## Crystals of space group P3m1 that contain sulfur: elastic constant C11 and lattice parameter c

Listed below are 17 crystals of space group P3m1 that contain sulfur together with their elastic constant C11 and lattice parameter c. The values come from r2SCAN calculations performed in GPAW. Of the quantities listed, the mean atomic mass is the one determined by the formula and not by the calculations.

```
crystal	C11 (GPa)	mean atomic mass (u)	c (Å)
Pb3TeSeS	86.1	143.4	10.7645
Hg3TeSeS	69.2	140.1	10.8341
Hg3TeS2	71.4	132.2	10.6968
Cd2HgTe2S	68.0	118.8	10.9706
Zn2HgTe2S	73.6	103.1	10.5508
Sn3TeSeS	81.9	99.1	10.7485
Cd4TeSeS2	73.8	90.0	14.0822
Cd3HgSeS3	80.1	89.1	13.7582
Zn2Hg2SeS3	84.0	88.4	13.4995
Cd3TeS2	78.8	88.2	10.5776
MgHg2S3	85.3	86.9	10.1074
Zn3HgSe2S2	98.7	77.3	13.1721
MgSnPbS3	100.5	74.4	9.9871
Zn3HgSeS3	101.6	71.5	13.1306
Zn2Cd2SeS3	90.5	66.3	13.3389
Mg3HgSe2S2	78.6	61.9	13.5264
MgZn2S3	119.7	41.9	9.5048
```

The elastic constant C11 is highest for MgZn2S3 and lowest for Cd2HgTe2S, with values of 119.7 GPa and 68.0 GPa respectively. There is a general tendency for the mean atomic mass to decrease as the elastic constant C11 increases, with some departures from it. Pb3TeSeS and Cd4TeSeS2 run counter to this tendency. Pb3TeSeS has the higher elastic constant C11 of the two, 86.1 GPa against 73.8 GPa, but a higher mean atomic mass, 143.4 u against 90.0 u. With elastic constants C11 of 86.1 GPa and 85.3 GPa, Pb3TeSeS and MgHg2S3 are nearly alike in this respect, but their mean atomic masses, 143.4 u and 86.9 u, are clearly apart.